Each row is one of 16 films with (100) faces, and the columns give its band gap, ionisation energy and electron affinity as calculated with HSE06 using VASP. All structures had first been relaxed with a separate method, r2SCAN.

| crystal | crystal structure | film | band gap (eV) | ionisation energy (eV) | electron affinity (eV) |
|---|---|---|---|---|---|
| WO3(100) | P4/ncc | 10.5 Å | 2.767 | 9.728 | 6.961 |
| TiO2(100) | rutile | 11.5 Å | 3.629 | 8.616 | 4.987 |
| GaTlSe2(100) | I4/mcm | 15.9 Å | 1.279 | 6.251 | 4.971 |
| Zn2AgBO4(100) | I-42m | 4.7 Å | 2.549 | 7.169 | 4.620 |
| Al4InSb4P(100) | I-4 | 14.4 Å | 0.922 | 5.275 | 4.354 |
| Hg5TeSe4(100) | I-4m2 | 6.6 Å | 1.258 | 5.605 | 4.347 |
| In3As2P(100) | I-4m2 | 6.4 Å | 1.083 | 5.373 | 4.290 |
| In3SbAs2(100) | I-4m2 | 6.6 Å | 0.813 | 5.062 | 4.249 |
| TlS(100) | I4/mcm | 3.8 Å | 1.905 | 5.997 | 4.092 |
| Al2InSb3(100) | I-4m2 | 8.9 Å | 1.356 | 5.152 | 3.796 |
| AlIn2Sb3(100) | I-4m2 | 9.1 Å | 1.356 | 5.032 | 3.676 |
| ScTaO4(100) | I-4m2 | 5.9 Å | 3.593 | 7.250 | 3.657 |
| Ge(100) | P4_32_12 | 14.8 Å, H-capped | 1.534 | 5.150 | 3.617 |
| ThSeO(100) | P4/nmm | 10.0 Å | 2.317 | 4.764 | 2.446 |
| Sr2Ca2BiSbO(100) | I4mm | 4.8 Å | 0.979 | 3.257 | 2.278 |
| Sc2O3(100) | C2/m | 5.6 Å | 5.532 | 7.325 | 1.794 |

Compare the ionisation energy and band gap columns: a higher ionisation energy tends to go with a larger band gap. One pair that goes against it is Hg5TeSe4(100) (ionisation energy 5.605 eV, band gap 1.258 eV) and ThSeO(100) (ionisation energy 4.764 eV, band gap 2.317 eV). Hg5TeSe4(100) has the higher ionisation energy, yet its band gap is smaller. The same happens with Al4InSb4P(100) and AlIn2Sb3(100): the ionisation energy of Al4InSb4P(100) is higher (5.275 eV against 5.032 eV), but its band gap of 0.922 eV is smaller than the 1.356 eV of AlIn2Sb3(100).